### Table of formation energy and band gap for crystals that contain calcium

The table lists the formation energy and band gap of 11 crystals that contain calcium, calculated with PBEsol in VASP. The mean atomic mass follows directly from each formula.

| crystal | formation energy (eV/atom) | mean atomic mass (u) | band gap (eV) |
|---|---|---|---|
| SrCaHg4Bi4 (P2/m) | -0.389 | 176.60 | 0.0 |
| CaCu2SnSe4 (I-42m) | -0.612 | 75.22 | 0.3 |
| Ca2AuC (Cmcm) | 0.081 | 72.28 | 0.0 |
| Ba3CaPd2O6 (C2) | -2.105 | 63.41 | 0.5 |
| CaHfO2 (R3m) | -2.606 | 62.64 | 0.4 |
| Ba2CaTeO6 (Fm-3m) | -2.498 | 53.83 | 3.3 |
| Ca4Li2CdAg (R-3m) | -0.168 | 49.31 | 0.0 |
| CaZn2CdO4 (Amm2) | -1.684 | 43.41 | 0.8 |
| CaSc2ZrO6 (P4/mmm) | -2.925 | 31.72 | 1.4 |
| CaAl2 (I4/mmm) | -0.133 | 31.35 | 0.0 |
| CaLi2 (I4/mmm) | 0.010 | 17.99 | 0.0 |

The band gap mostly falls as the formation energy rises: a higher formation energy tends to mean a smaller band gap. One exception is CaZn2CdO4. Its formation energy is higher than that of CaHfO2, -1.684 eV/atom against -2.606 eV/atom, but its band gap is larger, 0.8 eV against 0.4 eV. The mean formation energy is -2.364 eV/atom among the 5 crystals that contain oxygen and -0.202 eV/atom among the rest. Band gaps from PBEsol usually lie below experiment.